# Band gap and formation energy in a set of crystals of space group Cmcm that contain oxygen

Using GPAW with PBE, we calculated the band gap and formation energy for 10 crystals of space group Cmcm that contain oxygen. The table shows what came out.

| crystal | band gap (eV) | formation energy (eV/atom) |
|---|---|---|
| Hf3GeO8 | 2.3 | -2.93 |
| Y2SiO5 | 3.7 | -3.06 |
| Y2TiO5 | 3.2 | -3.37 |
| Y2ZrO5 | 4.4 | -3.55 |
| NaHO | 2.9 | -1.31 |
| Y2HfO5 | 4.3 | -3.55 |
| MgHfO3 | 3.1 | -2.98 |
| SrCuO2 | 0.0 | -1.69 |
| FePO4 | 0.0 | -1.71 |
| CdSn2O5 | 0.4 | -1.44 |

Replacing one element by heavier members of its group, Y2TiO5 3.2 eV, Y2ZrO5 4.4 eV, Y2HfO5 4.3 eV, does not shift the band gap the same way at every step. Crystals with a larger band gap mostly have a lower formation energy. NaHO and FePO4 go against this. Although NaHO has the larger band gap of the two, 2.9 eV against 0.0 eV, its formation energy is higher, -1.31 eV/atom against -1.71 eV/atom. Taking only the 4 crystals that contain yttrium, we get a mean band gap of 3.9 eV. The other crystals give 1.4 eV.